Calculations with PBEsol in VASP supply the volume per atom and density of states near the Fermi level of 17 crystals that contain silver, which the following table sets side by side. The mean atomic mass does not come from the calculations. It follows directly from the chemical formula.

| crystal | volume per atom (Å³) | DOS within 0.2 eV of the Fermi level (states/eV per atom) | mean atomic mass (u) |
|---|---|---|---|
| PrScZnAg (P4mm) | 20.77 | 2.6 | 89.8 |
| ErAg4Re (F-43m) | 17.96 | 1.4 | 130.8 |
| Co5Ni4Ag (P3m1) | 11.08 | 1.0 | 63.7 |
| Sc2HfNbAg4 (Pmm2) | 18.29 | 1.0 | 99.1 |
| AgHgI2 (P3m1) | 37.86 | 0.9 | 140.6 |
| TiCu2Ag (F-43m) | 13.89 | 0.8 | 70.7 |
| Ni3Ag3Sb2 (P4mm) | 15.54 | 0.7 | 92.9 |
| TiAl4Ag2Mo (P4/mmm) | 15.50 | 0.6 | 58.4 |
| HfAg5Sn2 (Pmm2) | 18.69 | 0.4 | 119.4 |
| Al2Cd4AgIr (R3m) | 19.27 | 0.4 | 100.5 |
| InAg2Sn (P2_1/m) | 20.91 | 0.3 | 112.3 |
| InAg2IN2 (I-4m2) | 17.23 | 0.3 | 80.9 |
| Cu2AgAuSn2 (I4mm) | 17.79 | 0.3 | 111.6 |
| Ag2AuSn (P4/mmm) | 18.26 | 0.3 | 132.9 |
| CaGaAgSb2 (P3m1) | 26.13 | 0.3 | 92.2 |
| Al2Cu5Ag (R-3m) | 12.77 | 0.3 | 59.9 |
| ScAgSi (P-62m) | 17.15 | 0.2 | 60.3 |

No crystal here has a volume per atom above that of AgHgI2, 37.86 Å³, and none falls below that of Co5Ni4Ag, 11.08 Å³. Crystals with a higher mean atomic mass mostly have a larger volume per atom as well. Compare ErAg4Re with CaGaAgSb2. The mean atomic mass is higher for ErAg4Re, 130.8 u against 92.2 u, and still the volume per atom of ErAg4Re is smaller: 17.96 Å³ against 26.13 Å³. Another exception involves Cu2AgAuSn2 and PrScZnAg. The mean atomic mass of Cu2AgAuSn2 is higher, at 111.6 u compared with 89.8 u, but its volume per atom is smaller: 17.79 Å³ versus 20.77 Å³.